A table of minimum optical phonon frequency, Poisson's ratio and maximum zone-centre phonon frequency without LO shift for crystals of three elements

In this example, VASP 6.6.1 and HSE06 were used to calculate the minimum optical phonon frequency, Poisson's ratio and maximum zone-centre phonon frequency without LO shift for 8 crystals of three elements, and the results are collected in the table below.

```
crystal                min. optical phonon at Γ (cm⁻¹)  Poisson's ratio  max. phonon at Γ, no LO shift (cm⁻¹)
NaBeBi (P6_3/mmc)                                   37             0.22                                   498
ScInS2 (R-3m)                                       46             0.27                                   321
CsZnAs (P-6m2)                                      60             0.24                                   231
HfIrSb (half-Heusler)                              167             0.29                                   182
ZrIrSb (half-Heusler)                              176             0.29                                   208
TaIrGe (half-Heusler)                              184             0.32                                   215
TiIrSb (half-Heusler)                              200             0.31                                   237
NbRuP (half-Heusler)                               254             0.33                                   297
```

One trend stands out: when the Poisson's ratio is higher, the minimum optical phonon frequency is in most cases higher too. Exceptions do occur, such as ScInS2 compared with CsZnAs. With 0.27 against 0.24, ScInS2 has the higher Poisson's ratio, but its minimum optical phonon frequency (46 cm⁻¹) is lower than that of CsZnAs (60 cm⁻¹). The 4 crystals that contain iridium have a mean Poisson's ratio of 0.30. For the others, the mean is 0.27. Looking down the column, NbRuP has the highest Poisson's ratio in the table (0.33), while NaBeBi has the lowest (0.22).